**Results for crystals that contain manganese: maximum atomic spin moment and maximum zone-centre phonon frequency without LO shift**

The table lists the maximum atomic spin moment and maximum zone-centre phonon frequency without LO shift of 7 crystals that contain manganese, calculated with r2SCAN in VASP.

```
crystal                max. spin moment of an atom (μB)  max. phonon at Γ, no LO shift (cm⁻¹)
MnGaPt (half-Heusler)                              4.07                                   197
MnAlCo2 (Heusler)                                  2.94                                   356
MnO (rock salt)                                    4.54                                   266
MnRu (CsCl type)                                   3.46                                   237
MnAlCu2 (Heusler)                                  3.82                                   284
SrMnO3 (P6_3/mmc)                                  2.80                                   713
MnAlRu2 (Heusler)                                  2.95                                   341
```

The maximum atomic spin moment ranges from 2.80 μB for SrMnO3 to 4.54 μB for MnO. A larger maximum atomic spin moment mostly goes with a lower maximum zone-centre phonon frequency without LO shift. MnO and MnGaPt do not follow this: MnO has the larger maximum atomic spin moment (4.54 μB against 4.07 μB), but its maximum zone-centre phonon frequency without LO shift is higher (266 cm⁻¹ against 197 cm⁻¹).